Calculations with CP2K at the LDA level yielded the formation energy and Fermi velocity reported below for 12 crystals of the NiAs type.

\begin{tabular}{lrr}
\hline
crystal & formation energy (eV/atom) & mean Fermi velocity (×10⁵ m/s) \\
\hline
SiSn & 0.4168 & 10.5 \\
FeSb & 0.0643 & 3.0 \\
CoTe & 0.0121 & 3.5 \\
ZnTe & -0.1418 & 5.9 \\
MoAs & -0.2474 & 5.4 \\
CoAs & -0.3116 & 4.8 \\
GaSe & -0.3830 & 9.1 \\
ZrGe & -0.6180 & 4.5 \\
MoP & -0.6871 & 6.2 \\
TiTe & -0.7029 & 2.1 \\
MoN & -0.8434 & 7.1 \\
TiS & -1.7778 & 2.8 \\
\hline
\end{tabular}

Among the crystals in the table, SiSn has the highest formation energy (0.4168 eV/atom), whereas TiS has the lowest (−1.7778 eV/atom). The Fermi velocity does not follow the formation energy in any evident way across this set. Replacing one element by its heavier group neighbour raises the formation energy at each step of the series MoN −0.8434 eV/atom, MoP −0.6871 eV/atom, MoAs −0.2474 eV/atom.